**Overview of the calculated maximum zone-centre phonon frequency without LO shift, volume per atom, elastic constant C13 and formation energy of crystals of four elements**

The table collects the calculated maximum zone-centre phonon frequency without LO shift, volume per atom, elastic constant C13 and formation energy of 10 crystals of four elements, obtained with SevenNet-0 as implemented in SevenNet 0.13.0.

```
crystal     structure  max. phonon at Γ, no LO shift (cm⁻¹)  volume per atom (Å³)  C13 (GPa)  formation energy (eV/atom)
NaGdSeS           R3m                                   228                25.118         22                      -1.783
AlGaInP3         P3m1                                   385                22.608         48                      -0.406
Ga2CuPSe2       I-4m2                                   305                21.928         57                      -0.469
Li2ZnSnS4         I-4                                   320                21.869         31                      -0.906
EuFe2AsP         I4mm                                   377                16.222         52                      -0.803
ScMn2AlAs        I4mm                                   342                15.767         61                      -0.449
CsLaSn2O6      P4/mmm                                   607                14.346         86                      -2.048
LaGa2BiO6      P4/mmm                                   630                11.961        123                      -1.991
Li2TaBiO6          R3                                   728                11.468         57                      -1.970
Mg3ZnSi2O8       R-3m                                   804                 9.776         97                      -2.580
```

Across the table, a larger volume per atom mostly coincides with a lower elastic constant C13. One deviation is seen for CsLaSn2O6 compared with Li2TaBiO6: the volume per atom is larger for CsLaSn2O6 (14.346 Å³) than for Li2TaBiO6 (11.468 Å³), whereas the elastic constant C13 of CsLaSn2O6 (86 GPa) is higher than that of Li2TaBiO6 (57 GPa). The 4 crystals that contain oxygen have a mean elastic constant C13 of 91 GPa, compared with 45 GPa for the remaining crystals.

It should be kept in mind that such calculations do not establish whether each of these crystals can be synthesized. Some are known only as computed structures.